**Ionisation energy, band gap and electron affinity of films that contain sodium**

Each row of the table is one of 15 films that contain sodium, and the columns give the ionisation energy, band gap and electron affinity. These numbers were not measured but calculated, with HSE06@PBE in GPAW. Before these calculations, the crystal structures had been relaxed with LDA.

| crystal | crystal structure | film | ionisation energy (eV) | band gap (eV) | electron affinity (eV) |
|---|---|---|---|---|---|
| NaF(001) | rock salt | 11.3 Å | 8.657 | 7.9 | 0.8 |
| NaYAsBr(11-20) | R3m | 8.2 Å | 4.638 | 2.4 | 2.3 |
| NaCNO(11-20) | R3m | 3.5 Å | 7.575 | 6.2 | 1.3 |
| RbKNa2H4(110) | – | 10 Å, Rb at the surface | 3.831 | 3.2 | 0.6 |
| Na2S(110) | antifluorite | 6.8 Å | 5.252 | 3.1 | 2.2 |
| NaNbO3(11-20) | R3c | 10.8 Å | 7.716 | 4.5 | 3.2 |
| NaSnP(11-20) | P6_3mc | 5.8 Å | 4.563 | 1.5 | 3.1 |
| Na2BrCl(11-20) | R-3m | 15.9 Å | 6.920 | 5.3 | 1.6 |
| NaLiNb2O6(0001) | – | 9 Å, Na at the surface | 6.023 | 5.5 | 0.5 |
| NaAg2SbS4(100) | I-42m | 12.1 Å | 6.162 | 2.0 | 4.1 |
| KNa2TlH4(110) | – | 10 Å, Tl at the surface | 3.797 | 2.2 | 1.6 |
| KNa2AgH4(110) | – | 10 Å, Ag at the surface | 4.816 | 2.2 | 2.6 |
| Na4Br2O(001) | I4/mmm | 21.8 Å | 5.417 | 3.8 | 1.7 |
| Na2SO4(010) | Fddd | 11.9 Å | 7.853 | 6.4 | 1.5 |
| KNaH2(110) | – | 10 Å, K at the surface | 4.479 | 3.8 | 0.7 |

As a rule, crystals with a larger band gap also have a higher ionisation energy, though the rule does not hold in every case. One exception is given by KNaH2(110) and NaAg2SbS4(100), with values of band gap of 3.8 eV and 2.0 eV and values of ionisation energy of 4.479 eV and 6.162 eV. Here the crystal with the larger band gap, KNaH2(110), has the lower ionisation energy. We can split the table into two groups. The 5 crystals that contain oxygen have an average band gap of 5.3 eV, and the other crystals average 3.4 eV.